Calculations with PBE, performed in GPAW 26.7.0, provide the gap between filled and empty levels and substitution energy of the 12 nitrogen-doped crystals that contain oxygen gathered in the following table.

| crystal | crystal structure | defect | gap between filled and empty levels (eV) | substitution energy (eV) |
|---|---|---|---|---|
| MgZn5O6 | P3m1 | N-doped, cell of 48 atoms | 0.000 | 5.6 |
| KO | P-62m | N-doped, cell of 36 atoms | 0.000 | 3.2 |
| Ag2O | Pn-3m | N-doped, cell of 24 atoms | 0.000 | 2.9 |
| SrGePbO4 | P2_12_12_1 | N-doped, cell of 28 atoms | 0.139 | 4.8 |
| ZrTiPb2O6 | Pmm2 | N-doped, cell of 30 atoms | 0.212 | 5.1 |
| ZrHfO4 | P-4m2 | N-doped, cell of 24 atoms | 0.326 | 5.5 |
| TiO2 | P4_2/mnm | N-doped, cell of 24 atoms | 0.552 | 5.0 |
| SnSiO4 | Cmmm | N-doped, cell of 24 atoms | 0.563 | 4.5 |
| YScTa2O8 | P2 | N-doped, cell of 24 atoms | 0.705 | 5.3 |
| TaNbO5 | P2/m | N-doped, cell of 28 atoms | 0.890 | 4.7 |
| Al2O3 | R-3c | N-doped, cell of 40 atoms | 1.023 | 5.5 |
| SiGeO4 | C222_1 | N-doped, cell of 24 atoms | 1.041 | 4.9 |

Knowing the gap between filled and empty levels of a crystal in this set says little about its substitution energy. Each defect is treated as neutral, and its energy is defined relative to the pure elements, with which atoms are exchanged.